Using UPET 0.3.1 with PET-OMat-S, I calculated the bulk modulus, transverse speed of sound and Young's modulus of 17 crystals that contain arsenic, as listed below.

| crystal | structure | bulk modulus (GPa) | transverse speed of sound (km/s) | Young's modulus (GPa) |
|---|---|---|---|---|
| IrAs3 | Im-3 | 117 | 2.9 | 184 |
| TiAlAs | Fdd2 | 109 | 3.7 | 179 |
| Ta3As5 | Pmmm | 138 | 2.2 | 139 |
| BeGeAs2 | I-42d | 67 | 3.2 | 118 |
| YAlAs2 | P4/mmm | 78 | 2.7 | 94 |
| CeAg2As2 | P-3m1 | 75 | 2.0 | 83 |
| Al3Ga2Sb3As2 | R3m | 52 | 2.7 | 78 |
| GaInCdSiAs4 | I-4 | 55 | 2.5 | 77 |
| AlIn3SbAsP2 | Pmm2 | 53 | 2.5 | 73 |
| Ga4BiSbAs2 | Pmm2 | 46 | 2.3 | 72 |
| NaMnAs | P4/nmm | 39 | 2.5 | 67 |
| MgAs2P2 | P2_1/c | 48 | 2.7 | 64 |
| Al2Ga6In4Sb9As3 | Cm | 45 | 2.2 | 64 |
| Na4Zn3HgAs4 | I-42m | 36 | 1.8 | 43 |
| K4Na2Al2AsP3 | Cm | 23 | 2.7 | 38 |
| CdAgAsS3 | Cc | 27 | 1.7 | 35 |
| K2NaAlAs2 | Ibam | 21 | 2.3 | 35 |

In terms of bulk modulus, Ta3As5 was at the top with 138 GPa and K2NaAlAs2 at the bottom with 21 GPa. Crystals with a higher bulk modulus mostly had a higher Young's modulus as well. This did not hold for MgAs2P2 compared with NaMnAs. With a higher bulk modulus of 48 GPa against 39 GPa, MgAs2P2 still had a lower Young's modulus, 64 GPa against 67 GPa. Taking only the 4 crystals that contain sodium, I got a mean bulk modulus of 30 GPa. The others gave a mean of 70 GPa. Calculations of this kind did not show whether all of these crystals can be made, and some of them exist only on paper.